Crystals of space group P-4: volume per atom and band gap

Below are volume per atom and band gap for 10 crystals of space group P-4. Every value comes from PBE calculations done in Quantum ESPRESSO.

| crystal | volume per atom (Å³) | band gap (eV) |
|---|---|---|
| Si3GeO8 | 15.6 | 5.1 |
| HfSi3O8 | 18.7 | 5.0 |
| TiSi3O8 | 17.6 | 4.4 |
| Si3SnO8 | 16.7 | 3.8 |
| NaI3O8 | 17.1 | 3.2 |
| NaLiI6O16 | 16.4 | 3.1 |
| LiI3O8 | 15.6 | 3.0 |
| Al5Ga3N8 | 11.1 | 3.0 |
| Pd8PI | 16.6 | 0.0 |
| In2CuAgSe2S2 | 25.2 | 0.0 |

No clear relation between volume per atom and band gap shows up in this table. Although Si3SnO8 and Pd8PI hardly differ in volume per atom (16.7 Å³ versus 16.6 Å³), their band gap values, 3.8 eV and 0.0 eV, are clearly different.